## Results for crystals of space group P-6m2: formation energy and mean nearest-neighbour distance

The formation energy and mean nearest-neighbour distance in this table rest on calculations with PBE+D3(BJ) in CP2K and cover 10 crystals of space group P-6m2.

| crystal | formation energy (eV/atom) | mean nearest-neighbour distance (Å) |
|---|---|---|
| Rb4PCl | -0.7697 | 3.371 |
| GaS | -0.7659 | 2.347 |
| GaSe | -0.5862 | 2.467 |
| GaInTeSe | -0.3708 | 2.654 |
| BaAlGa | -0.3548 | 2.932 |
| InTe | -0.2994 | 2.832 |
| Rb6AsP | -0.2379 | 3.482 |
| Cs6AsP | -0.2140 | 3.659 |
| AlGa3B4As4N4 | 0.1025 | 1.887 |
| AlBAs2 | 0.7550 | 2.195 |

Knowing the formation energy of a crystal here says little about its mean nearest-neighbour distance. No crystal here exceeds Cs6AsP in mean nearest-neighbour distance (3.659 Å), and none falls below AlGa3B4As4N4 (1.887 Å).